This table lists density of states near the Fermi level and work function for 10 films with (010) faces. All values were calculated with vdW-DF-C09 in SIESTA 5.4.2. The structures used here come from an earlier relaxation with PBEsol.

```
crystal          crystal structure                     film  DOS within 0.2 eV of the Fermi level (states/eV per atom)  work function (eV)
Ti2SiGe(010)                  Cmmm                    4.3 Å                                                       0.47                3.49
Zr2ZnAl2Ni(010)               C2/m                    7.6 Å                                                       0.91                3.75
ZrRuP(010)                    Pnma                    7.7 Å                                                       0.70                3.96
Al3Ag(010)                    R-3m                    5.8 Å                                                       0.39                4.03
HfTiSi4(010)                  Amm2                    3.6 Å                                                       1.11                4.48
TiSi2(010)                    Fddd                   10.2 Å                                                       0.56                4.55
Cu2GeTe3(010)                    –  13 Å, Te at the surface                                                       0.16                4.58
TaW3(010)                     Cmmm                    9.0 Å                                                       0.68                4.58
Si5C3(010)                      Cm                    4.8 Å                                                       0.11                4.66
RuWO4(010)                    Cmmm                    3.4 Å                                                       1.07                5.86
```

Sorting by density of states near the Fermi level gives no clear order in work function. The work function ranges from 3.49 eV for Ti2SiGe(010) to 5.86 eV for RuWO4(010).